The effective hole mass and effective electron mass of 7 crystals that contain niobium are listed in the table below. All values were calculated with vdW-DF in SIESTA. The geometries used here had been obtained beforehand by relaxation with PBEsol.

| crystal | hole mass (mₑ) | electron mass (mₑ) |
|---|---|---|
| Ba3Sr2Ta2Nb2O15 (P3m1) | 1.53 | 0.8 |
| Ba5Ta2Nb2O15 (P-3m1) | 1.50 | 0.9 |
| Ba2Sr3Ta2Nb2O15 (P3m1) | 1.47 | 0.8 |
| BaSr4Ta2Nb2O15 (P3m1) | 1.47 | 0.8 |
| Sr5Ta2Nb2O15 (P-3m1) | 1.47 | 0.7 |
| LaNbPb2O6 (Amm2) | 0.96 | 0.6 |
| YNbPb2O6 (Amm2) | 0.73 | 0.5 |

A broad positive relation between effective electron mass and effective hole mass is seen: the crystals with a larger effective electron mass mostly show a larger effective hole mass. One deviation is seen for Ba5Ta2Nb2O15 compared with Ba3Sr2Ta2Nb2O15: the effective electron mass is larger for Ba5Ta2Nb2O15 (0.9 mₑ) than for Ba3Sr2Ta2Nb2O15 (0.8 mₑ), whereas the effective hole mass of Ba5Ta2Nb2O15 (1.50 mₑ) is smaller than that of Ba3Sr2Ta2Nb2O15 (1.53 mₑ). The largest effective hole mass in the table is found for Ba3Sr2Ta2Nb2O15 (1.53 mₑ), and the smallest effective hole mass for YNbPb2O6 (0.73 mₑ). A mean effective hole mass of 1.49 mₑ is obtained for the 4 crystals that contain barium, and one of 1.05 mₑ for the rest.

Whether all of these crystals can be made is not shown by calculations of this kind, and several exist only on paper.